Density of states near the Fermi level, maximum shift of a host atom and defect formation energy, point defects in crystals that contain germanium

9 point defects in crystals that contain germanium. Columns: density of states near the Fermi level, maximum shift of a host atom and defect formation energy. Values calculated with r2SCAN, run in the unnamed code.

| crystal | crystal structure | defect | DOS within 0.4 eV of the Fermi level (states/eV per atom) | max. shift of a host atom (Å) | defect formation energy (eV) |
|---|---|---|---|---|---|
| Si4Ge3C | P-42m | Ge-on-Si antisite, −3% biaxial strain in the (001) plane, cell of 32 atoms | 0.07 | 0.061 | 0.291 |
| Pt2SiGe | Pmc2_1 | Si-on-Ge antisite, cell of 32 atoms | 0.25 | 0.096 | -0.516 |
| NiPd2RuGe2 | P-4m2 | Ru-on-Ni antisite, cell of 24 atoms | 0.75 | 0.126 | 1.307 |
| Si2Ge3Sn | P3m1 | Sn-on-Ge antisite (next to 1 Si and 3 Sn), cell of 24 atoms | 0.08 | 0.171 | 0.747 |
| TiNbSiGe | Cm | H interstitial, cell of 33 atoms | 0.44 | 0.260 | 0.832 |
| Si4GeC | P3m1 | Si vacancy (next to 1 Ge and 3 Si), cell of 23 atoms | 0.20 | 0.350 | 2.420 |
| Ti2SiGe | P2/m | Ge-on-Ti antisite, +1.5% biaxial strain in the (001) plane, cell of 24 atoms | 0.54 | 0.351 | 2.023 |
| Ge11Pb | P3m1 | Ge vacancy (site 5 of 11), cell of 47 atoms | 0.14 | 0.412 | 2.426 |
| SiGeSn2 | P3m1 | Sn vacancy (next to 1 Ge and 3 Sn), cell of 31 atoms | 0.25 | 0.586 | 1.110 |

Crystals with a higher defect formation energy mostly have a larger maximum shift of a host atom as well. Counterexample: defect formation energy of the Si vacancy in Si4GeC is higher than that of the Sn vacancy in SiGeSn2 (2.420 eV, 1.110 eV), yet the maximum shift of a host atom of the Si vacancy in Si4GeC is smaller (0.350 Å, 0.586 Å). Of all entries, the Ge vacancy in Ge11Pb has the highest defect formation energy and the Si-on-Ge antisite in Pt2SiGe the lowest (2.426 eV and -0.516 eV). All defects are neutral, and defect energies are given for exchange of atoms with the pure elements.